### Calculated electron affinity, ionisation energy and band gap of films with (001) faces

For 10 films with (001) faces, the electron affinity, ionisation energy and band gap given below were calculated with PBEsol using GPAW. All structures had been relaxed with PBE prior to the calculations reported here.

```
crystal	crystal structure	film	electron affinity (eV)	ionisation energy (eV)	band gap (eV)
RuP4(001)	P-1	11.7 Å	4.809	5.0	0.201
RuTe2(001)	Pa-3	12.9 Å	4.600	4.9	0.304
Sn(001)	diamond	10.0 Å, H-capped	4.455	4.9	0.403
TiO2(001)	P4_2/mnm	5.9 Å	4.225	6.9	2.696
MgC2(001)	I4/mmm	5.6 Å	3.597	6.9	3.281
Si(001)	C2/m	4.7 Å, H-capped	3.274	5.1	1.867
MgS(001)	rock salt	15.7 Å	2.795	5.5	2.734
TlCl(001)	rock salt	13.1 Å	2.706	5.6	2.884
SnF2(001)	P4_12_12	8.5 Å	2.080	6.0	3.872
Ba2SnO4(001)	I4/mmm	13.4 Å	1.432	3.7	2.307
```

A close match in band gap between TiO2(001) (2.696 eV) and MgS(001) (2.734 eV) does not extend to the ionisation energy, which is 6.9 eV and 5.5 eV respectively. On the whole, the ionisation energy increases with the band gap, though the trend admits exceptions.

One departure from the trend concerns Ba2SnO4(001) and RuP4(001). The band gap is 2.307 eV for Ba2SnO4(001) and 0.201 eV for RuP4(001), while the ionisation energy is 3.7 eV and 5.0 eV respectively, so the ionisation energy of Ba2SnO4(001) is lower. Likewise, TlCl(001) and TiO2(001) do not follow the pattern. With 2.884 eV, TlCl(001) has the larger band gap of the two, compared with 2.696 eV for TiO2(001), yet the ionisation energy of TlCl(001) (5.6 eV) is lower than that of TiO2(001) (6.9 eV). The 3 crystals that contain tin have a mean ionisation energy of 4.9 eV. For the others, the mean is 5.7 eV.